### Calculated values for films that contain cadmium: mean nearest-neighbour distance and ionisation energy

Each of the 12 films that contain cadmium in the table has been treated with r2SCAN in VASP, and the mean nearest-neighbour distance and ionisation energy given there are the results of these calculations.

```
crystal           crystal structure    film  mean nearest-neighbour distance (Å)  ionisation energy (eV)
Cd3Te2Se(010)                  Imm2  13.5 Å                               2.7054                     5.6
Cd2TeSe(100)                 Pmn2_1   8.9 Å                               2.6591                     5.9
CaCd2P2(11-20)                P-3m1   6.5 Å                               2.6591                     4.6
Cd2HgTe2S(010)                 Imm2   4.5 Å                               2.6322                     5.4
Cd3TeSe2(10-10)              P6_3mc   3.8 Å                               2.6185                     5.6
CdHgTeS(11-20)                 P3m1   8.7 Å                               2.5731                     5.8
Cd2HgTeS2(11-20)               P3m1   6.4 Å                               2.5575                     5.7
MgCdSe2(11-20)                  R3m   8.6 Å                               2.5458                     6.3
CdCl2(001)                     Pnnm   5.8 Å                               2.4568                     7.6
CdGeAs2(110)                  I-42d   4.2 Å                               2.4146                     5.5
ZnCdO2(11-20)                  P3m1   8.4 Å                               1.9870                     5.8
MgCd2C3N6(010)                 C2/m   5.2 Å                               1.4601                     5.1
```

In this set, knowing the mean nearest-neighbour distance of a crystal says little about its ionisation energy. Of the crystals listed, Cd3Te2Se(010) has the largest mean nearest-neighbour distance, at 2.7054 Å, and MgCd2C3N6(010) the smallest, at 1.4601 Å.